## Mean nearest-neighbour distance and density in a set of crystals that contain aluminium

For this part of the report we calculated the mean nearest-neighbour distance and density of 15 crystals that contain aluminium using r2SCAN in GPAW, and the results are collected in the table.

| crystal | structure | mean nearest-neighbour distance (Å) | density (g/cm³) |
|---|---|---|---|
| Nb6AlSb | F4_132 | 2.6974 | 8.2 |
| Al2AgAuO4 | P-6m2 | 1.9736 | 7.8 |
| AlMoGe | P3_212 | 2.6195 | 7.2 |
| LuYAl2O6 | Fm-3m | 1.9902 | 6.9 |
| AlNi3C | Pm-3m | 2.0263 | 6.8 |
| AlSn | P3m1 | 2.9020 | 5.4 |
| V3Al2N | P4_132 | 2.1908 | 5.1 |
| GaAlSb2 | P3m1 | 2.6604 | 4.9 |
| AlGa2As3 | P3m1 | 2.4575 | 4.7 |
| Al3Sb2N | Imm2 | 2.1731 | 4.4 |
| Y3AlC | Pm-3m | 2.6436 | 4.4 |
| AlSbAs2 | P3m1 | 2.5307 | 4.2 |
| CsKNaAlH6 | F-43m | 2.0788 | 2.6 |
| NaLiAl2S4 | P3m1 | 2.2651 | 2.0 |
| AlGaH6 | Imma | 1.7261 | 1.8 |

The highest density we found belongs to Nb6AlSb, at 8.2 g/cm³. The lowest belongs to AlGaH6, at 1.8 g/cm³. In this table we could not see any clear relation between the mean nearest-neighbour distance and the density. Although Nb6AlSb and GaAlSb2 are very close in mean nearest-neighbour distance, at 2.6974 Å and 2.6604 Å, their densities of 8.2 g/cm³ and 4.9 g/cm³ are far apart.